**Comparison of crystals that contain hafnium by density, mean nearest-neighbour distance and formation energy**

Runs with PBEsol in VASP 6.6.1 give the density, mean nearest-neighbour distance and formation energy of 11 crystals that contain hafnium shown below. Mean atomic masses come from the chemical formulas, not from the calculations.

```
crystal              mean atomic mass (u)  density (g/cm³)  mean nearest-neighbour distance (Å)  formation energy (eV/atom)
HfTiGe (P4/nmm)                       100             9.32                                2.631                       −0.45
HfW2CN2 (P3m1)                         98            15.30                                2.159                       −0.53
HfTi5Sn4 (P4/m)                        89             7.69                                2.749                       −0.33
Hf2SnPb3O9 (P4/mmm)                    83             9.99                                2.210                       −2.25
BaHf2O5 (C2/m)                         72             8.13                                2.081                       −3.47
Zr3Hf2N5 (R-3m)                        70            10.01                                2.248                       −1.98
HfNbSi4 (Amm2)                         64             6.95                                2.534                       −0.57
ScHfC2 (R-3m)                          62             8.34                                2.298                       −0.65
Hf2Ti3MoN6 (Cm)                        57             9.29                                2.113                       −1.70
Zr3Hf2O10 (R-3m)                       53             8.16                                2.178                       −3.56
HfNbMo2O8 (P2)                         49             6.39                                2.006                       −2.40
```

The formation energy ranges from −3.56 eV/atom for Zr3Hf2O10 to −0.33 eV/atom for HfTi5Sn4. As a rule, where the mean nearest-neighbour distance is larger, the formation energy is higher too. Not every pair follows the rule. The mean nearest-neighbour distance of Zr3Hf2N5 is larger than that of HfW2CN2, 2.248 Å against 2.159 Å, yet its formation energy, −1.98 eV/atom, is lower than that of HfW2CN2, −0.53 eV/atom. A further exception involves Hf2SnPb3O9 and Hf2Ti3MoN6. Of the two, Hf2SnPb3O9 has the larger mean nearest-neighbour distance (2.210 Å versus 2.113 Å) and yet the lower formation energy (−2.25 eV/atom versus −1.70 eV/atom). The formation energy of HfW2CN2, −0.53 eV/atom, differs clearly from that of Zr3Hf2O10, −3.56 eV/atom, although their mean nearest-neighbour distances are close (2.159 Å and 2.178 Å).

Calculations like these leave open whether each crystal can actually be made. Some are purely hypothetical.